Results: Fermi velocity, density, formation energy and lattice parameter a for crystals with the Heusler structure that contain platinum

This table holds the Fermi velocity, density, formation energy and lattice parameter a of 8 crystals with the Heusler structure that contain platinum, calculated with PBEsol in SIESTA 5.4.2.

```
crystal  mean Fermi velocity (×10⁵ m/s)  density (g/cm³)  formation energy (eV/atom)  a (Å)
Al2NiPt                            7.93            9.666                     −0.8292  5.958
LiIn2Pt                           10.71           10.196                     −0.4959  6.551
LiTiPt2                            5.32           13.134                     −0.8247  6.082
TiZnPt2                            4.69           14.221                     −0.8209  6.172
BeGaPt2                            7.31           14.765                     −0.5762  5.953
TiHgPt2                            4.73           16.356                     −0.6850  6.377
GaPt2W                             4.49           17.382                     −0.0020  6.266
GaPt2Re                            2.91           17.798                      0.1769  6.224
```

I get the highest formation energy for GaPt2Re, at 0.1769 eV/atom, and the lowest formation energy for Al2NiPt, at −0.8292 eV/atom. On the whole, the density is higher where the formation energy is higher. I note LiIn2Pt against TiZnPt2 as an exception: the formation energy is −0.4959 eV/atom vs. −0.8209 eV/atom, so the formation energy of LiIn2Pt is higher, while its density, 10.196 g/cm³, is lower than the 14.221 g/cm³ I get for TiZnPt2.